### Calculated volume per atom and density of crystals that contain lead

This section reports the volume per atom and density of 11 crystals that contain lead. The values were calculated with VASP 6.6.1, using PBE. The mean atomic mass in the table is not a calculated result but follows from the chemical formula.

```
crystal	structure	volume per atom (Å³)	density (g/cm³)	mean atomic mass (u)
Pb3Cl2	P-62m	54.2	4.2	138.50
TlPb2	I4/mmm	31.7	10.8	206.26
HfPb2Sb3	C2/m	30.7	8.6	159.70
SnPbF	P4/nmm	23.2	8.2	114.97
NbPbI	P6_3/mmc	27.4	8.6	142.34
PbS	wurtzite	33.2	6.0	119.63
PbF2	I4/mmm	15.3	8.9	81.73
PbS	P3_212	30.4	6.5	119.63
PbO	Pm	18.2	10.2	111.60
Pb5B4O11	P1	16.4	6.3	62.76
Pb4H	P6/mmm	32.3	8.5	165.96
```

- A broad positive relation between volume per atom and mean atomic mass is observed: a larger volume per atom mostly goes with a higher mean atomic mass.
- Compare Pb3Cl2 and TlPb2: the volume per atom is larger for Pb3Cl2 (54.2 Å³ against 31.7 Å³), whereas the mean atomic mass of Pb3Cl2 is lower (138.50 u against 206.26 u). This does not follow the tendency.
- Of the crystals listed, Pb3Cl2 has the largest volume per atom, 54.2 Å³, and PbF2 has the smallest volume per atom, 15.3 Å³.

PBE usually gives volumes slightly larger than measured, and therefore densities slightly too low.